The table lists the band gap, mean nearest-neighbour distance and electron affinity of 17 films that contain aluminium, calculated with PBEsol in VASP.

```
crystal            crystal structure    film  band gap (eV)  mean nearest-neighbour distance (Å)  electron affinity (eV)
YAlO3(11-20)                    R-3c   5.3 Å          4.048                               1.9122                   2.341
Al3In2AsP4(100)                 Imm2   4.0 Å          1.996                               2.3547                   3.744
AlGa3InP5(11-20)                 R3m   3.9 Å          1.846                               2.3086                   3.796
AlP(11-20)                  wurtzite  15.4 Å          1.764                               2.3445                   3.943
YAl2N3(110)                   Cmc2_1   5.0 Å          1.758                               1.8985                   1.754
Al2In3SbP4(010)                   Cm   4.1 Å          1.638                               2.4176                   3.884
AlGaIn3P5(010)                  Imm2   4.0 Å          1.594                               2.3797                   3.803
Al3GaP4(010)                      Cm   5.8 Å          1.163                               2.3299                   4.590
InAlN2(010)                       Cm   8.3 Å          1.087                               1.9198                   4.321
AlIn4As5(11-20)                  R3m   8.5 Å          1.012                               2.5680                   4.016
AlAs(110)                zinc blende  16.1 Å          0.906                               2.4473                   4.448
Al3As2P(010)                      Cc  17.9 Å          0.870                               2.3892                   4.562
AlSb(11-20)                 wurtzite   6.5 Å          0.475                               2.6530                   4.576
Sc3AlN4(100)                  I4/mmm   8.8 Å          0.396                               2.0993                   3.242
AlIn2As3(010)                   Imm2   6.3 Å          0.379                               2.5406                   4.618
Al4GaAs2P3(11-20)                R3m   5.9 Å          0.285                               2.3719                   5.162
AlGaInAs3(010)                  Imm2   6.2 Å          0.159                               2.4935                   4.854
```

Where the band gap was larger, the electron affinity was usually smaller. Al3GaP4(010) and Sc3AlN4(100) went against this tendency. Al3GaP4(010) had the larger band gap (1.163 eV against 0.396 eV), yet its electron affinity (4.590 eV) was larger than that of Sc3AlN4(100) (3.242 eV). With an almost equal band gap, at 1.764 eV and 1.758 eV, AlP(11-20) and YAl2N3(110) still differed in the electron affinity, at 3.943 eV and 1.754 eV. The band gap was largest for YAlO3(11-20), with 4.048 eV, and smallest for AlGaInAs3(010), with 0.159 eV.